## Results for crystals that contain niobium: mean nearest-neighbour distance, Young's modulus and elastic constant C13

For 12 crystals that contain niobium, the mean nearest-neighbour distance, Young's modulus and elastic constant C13 were computed with UPET using PET-OMat-S. The values are collected in the table below.

```
crystal              mean nearest-neighbour distance (Å)  Young's modulus (GPa)  C13 (GPa)
TaNb2W5 (I4/mmm)                                   2.797                 224.74     181.71
NbAlRhW (P4mm)                                     2.697                  47.17     157.02
Nb5Mo3 (R32)                                       2.663                 136.48     177.44
TiNbAl2Ni4 (P4/mmm)                                2.564                 144.27     155.18
NbGaCo2 (P4/mmm)                                   2.541                 194.05     152.17
TiNbAl2Co4 (P-4m2)                                 2.517                  94.73     128.21
Ta3NbCo8 (P3m1)                                    2.496                 255.48     129.43
Sr2ZrNbO6 (P4/mmm)                                 2.226                 195.28      79.93
Hf3TiNb2N6 (P-3m1)                                 2.222                 332.76     202.44
NbMoN2 (P4/mmm)                                    2.196                 220.10     167.19
TaNbMoC2 (R3m)                                     2.161                 321.07     188.00
TiNbCN (I4_1md)                                    2.146                 410.30     133.81
```

At the upper end of the Young's modulus values stands TiNbCN with 410.30 GPa. The lower end is held by NbAlRhW, with 47.17 GPa. A larger mean nearest-neighbour distance generally goes along with a lower Young's modulus in this table. Counter to this trend, the mean nearest-neighbour distance of TaNb2W5 (2.797 Å) is larger than that of TiNbAl2Co4 (2.517 Å), and yet the Young's modulus of TaNb2W5 (224.74 GPa) is higher than that of TiNbAl2Co4 (94.73 GPa). A close match in mean nearest-neighbour distance does not guarantee a similar Young's modulus. For TiNbAl2Co4 and Ta3NbCo8, the mean nearest-neighbour distance is 2.517 Å and 2.496 Å, whereas the Young's modulus is 94.73 GPa and 255.48 GPa. Taken together, the 3 crystals that contain aluminium reach a mean Young's modulus of 95.39 GPa. For the remaining crystals the mean is 254.47 GPa.

Some of the crystals considered here exist only on paper. The calculations say nothing about whether each can be made.